Using PBE in VASP, the defect formation energy and gap between filled and empty levels were calculated for 12 selenium vacancies, and the results are tabulated below.

```
crystal     crystal structure                                                                  defect  defect formation energy (eV)  gap between filled and empty levels (eV)
HfSeS                       –                                     Se vacancy, sheet, cell of 35 atoms                           2.9                                      0.00
Pb2SeS                   Pmmm  Se vacancy, +0.75% biaxial strain in the (100) plane, cell of 31 atoms                           2.0                                      0.00
NaCrSe2                  R-3m                                            Se vacancy, cell of 27 atoms                           2.7                                      0.00
HgCdSe2                  P3m1                    Se vacancy (next to 3 Cd and 1 Hg), cell of 35 atoms                           1.8                                      0.21
Sc2TeSe2                    –                       Se vacancy (6-fold site), sheet, cell of 34 atoms                           3.9                                      0.42
Bi2Se3O10                C2/c                              Se vacancy (4-fold site), cell of 29 atoms                           4.8                                      0.92
Cd3SeS2                  P3m1                                            Se vacancy, cell of 23 atoms                           2.6                                      0.97
Zn2Hg2SeS3               Pmm2                                            Se vacancy, cell of 31 atoms                           1.5                                      1.04
Cs5AgSe3                P-62m                                            Se vacancy, cell of 26 atoms                           2.5                                      1.25
Zn4TeSe3                P-43m                                            Se vacancy, cell of 31 atoms                           3.1                                      1.46
Cd4SeS3                 P-43m                                            Se vacancy, cell of 31 atoms                           2.6                                      1.47
Ga2SeS                      –                                     Se vacancy, sheet, cell of 47 atoms                           2.1                                      1.63
```

No clear link between the defect formation energy and the gap between filled and empty levels appears in these data. The highest defect formation energy belongs to the Se vacancy in Bi2Se3O10 and the lowest defect formation energy to the Se vacancy in Zn2Hg2SeS3. Defect energies are for neutral defects, with atoms exchanged with the pure elements.